Using VASP 6.6.1 with PBE, we computed the density of states near the Fermi level and work function for a set of 12 sheets that contain vanadium, listed in the table that follows. All calculations start from structures relaxed earlier with PBEsol.

| crystal | DOS within 0.2 eV of the Fermi level (states/eV per atom) | work function (eV) |
|---|---|---|
| HfVTe4 | 0.508 | 4.764 |
| V3Se4S2 | 0.555 | 5.045 |
| HfVSe4 | 0.424 | 5.308 |
| VMoS4 | 0.386 | 5.329 |
| TiVS4 | 0.551 | 5.561 |
| ZrTiVS6 | 0.469 | 5.713 |
| HfTiVS6 | 0.445 | 5.742 |
| ZrVS4 | 0.503 | 5.750 |
| HfVS4 | 0.444 | 5.778 |
| VSnS4 | 0.441 | 5.921 |
| TiVPbS6 | 0.261 | 5.992 |
| TiVO4 | 0.559 | 6.255 |

Across this set, knowing the density of states near the Fermi level of a crystal says little about its work function. V3Se4S2 and TiVO4 have nearly the same density of states near the Fermi level (0.555 states/eV per atom and 0.559 states/eV per atom), but their values of work function differ clearly: 5.045 eV against 6.255 eV.